**Crystals of space group Pmm2, calculated volume per atom, bulk modulus and maximum zone-centre phonon frequency without LO shift**

Calculated values (PBE, GPAW) of the volume per atom, bulk modulus and maximum zone-centre phonon frequency without LO shift are tabulated for 9 crystals of space group Pmm2.

```json
[
  {"crystal": "AlBSbAs", "volume per atom (Å³)": 21.1, "bulk modulus (GPa)": 73.67, "max. phonon at Γ, no LO shift (cm⁻¹)": 542},
  {"crystal": "SiGe", "volume per atom (Å³)": 22.1, "bulk modulus (GPa)": 75.01, "max. phonon at Γ, no LO shift (cm⁻¹)": 459},
  {"crystal": "AlInSbP", "volume per atom (Å³)": 27.8, "bulk modulus (GPa)": 54.84, "max. phonon at Γ, no LO shift (cm⁻¹)": 350},
  {"crystal": "SiGeSn2", "volume per atom (Å³)": 28.8, "bulk modulus (GPa)": 49.90, "max. phonon at Γ, no LO shift (cm⁻¹)": 330},
  {"crystal": "In4As3P", "volume per atom (Å³)": 28.6, "bulk modulus (GPa)": 52.14, "max. phonon at Γ, no LO shift (cm⁻¹)": 290},
  {"crystal": "InTlAsP", "volume per atom (Å³)": 28.9, "bulk modulus (GPa)": 48.52, "max. phonon at Γ, no LO shift (cm⁻¹)": 279},
  {"crystal": "ZnCdSeS", "volume per atom (Å³)": 24.6, "bulk modulus (GPa)": 55.90, "max. phonon at Γ, no LO shift (cm⁻¹)": 256},
  {"crystal": "CdHgSeS", "volume per atom (Å³)": 28.3, "bulk modulus (GPa)": 47.66, "max. phonon at Γ, no LO shift (cm⁻¹)": 233},
  {"crystal": "GaInSbAs", "volume per atom (Å³)": 29.7, "bulk modulus (GPa)": 47.21, "max. phonon at Γ, no LO shift (cm⁻¹)": 216}
]
```

A tendency is seen for the bulk modulus to be higher in crystals whose maximum zone-centre phonon frequency without LO shift is higher. Against the tendency, the bulk modulus of SiGeSn2 is lower than that of ZnCdSeS (49.90 GPa against 55.90 GPa), although SiGeSn2 has the higher maximum zone-centre phonon frequency without LO shift (330 cm⁻¹ against 256 cm⁻¹). Of all entries, the maximum zone-centre phonon frequency without LO shift is highest for AlBSbAs, at 542 cm⁻¹, and lowest for GaInSbAs, at 216 cm⁻¹.